## Films with (11-20) faces compared by electron affinity and band gap

For 9 films with (11-20) faces, the table gives the electron affinity and band gap as calculated with PBE+D3(BJ) in GPAW. PBE supplies the relaxed structures on which these calculations rest.

\begin{tabular}{lrrrr}
\hline
crystal & crystal structure & film & electron affinity (eV) & band gap (eV) \\
\hline
CaClF(11-20) & P6\_3/mmc & 5.9 Å & 1.897 & 4.76 \\
Be3Se2O(11-20) & – & 11 Å, O at the surface & 2.008 & 3.17 \\
CdTe(11-20) & wurtzite & 4.7 Å & 3.084 & 2.42 \\
Cd3TeSeS(11-20) & P3m1 & 4.4 Å & 3.500 & 2.18 \\
Sr2AgAuBi2(11-20) & P-6m2 & 9.8 Å & 3.535 & 0.29 \\
Zn2SeS(11-20) & P3m1 & 7.9 Å & 3.706 & 2.32 \\
GaBAs2(11-20) & R3m & 3.7 Å & 3.860 & 1.40 \\
Mg2PBr(11-20) & R3m & 16.9 Å & 4.175 & 0.86 \\
Ga2AsN(11-20) & P3m1 & 7.3 Å & 4.337 & 0.58 \\
\hline
\end{tabular}

On the whole, the crystals with the larger band gap have the smaller electron affinity. Compare GaBAs2(11-20) and Sr2AgAuBi2(11-20). The band gap of GaBAs2(11-20) is larger, 1.40 eV against 0.29 eV, but its electron affinity is larger: 3.860 eV against 3.535 eV. The band gap ranges from 0.29 eV for Sr2AgAuBi2(11-20) to 4.76 eV for CaClF(11-20).